Calculations with SCAN in VASP 6.6.1 have given us the gap between filled and empty levels and maximum atomic spin moment of 13 point defects in crystals that contain oxygen, which are set out in the table below. The structures used here were relaxed beforehand with r2SCAN.

| crystal | crystal structure | defect | gap between filled and empty levels (eV) | max. spin moment of an atom (μB) |
|---|---|---|---|---|
| Na14Mn2O9 | P-3 | Na vacancy (site 3 of 3), cell of 24 atoms | 0.23 | 4.32 |
| LaAlO3 | R-3c | 25% Ru | 0.45 | 0.77 |
| TiO2 | P2_1/c | Ti vacancy, cell of 23 atoms | 0.48 | 0.74 |
| Li2ZrTeO6 | R3 | Te vacancy, cell of 39 atoms | 1.12 | 0.74 |
| WMoO6 | P4mm | F interstitial, cell of 33 atoms | 0.14 | 0.66 |
| Ba2HfTiO6 | P4mm | H interstitial, cell of 31 atoms | 0.00 | 0.53 |
| HfSn3O8 | Pmmm | Sn vacancy (site 3 of 3), cell of 23 atoms | 0.00 | 0.53 |
| TaVO5 | P2_1/m | 10% N | 0.00 | 0.51 |
| GeSnO4 | Pc | Al-doped, cell of 24 atoms | 0.65 | 0.46 |
| MgV2O6 | C2/m | Mg-on-V antisite, cell of 27 atoms | 1.70 | 0.42 |
| LuAl2GaO6 | R3 | Al vacancy (site 2 of 2), cell of 39 atoms | 0.77 | 0.41 |
| Si2GeO6 | C2 | Bi-doped, cell of 36 atoms | 0.80 | 0.32 |
| LiNbO3 | R3c | 25% Te | 0.00 | 0.20 |

Within this set, the maximum atomic spin moment does not follow the gap between filled and empty levels in any recognisable way.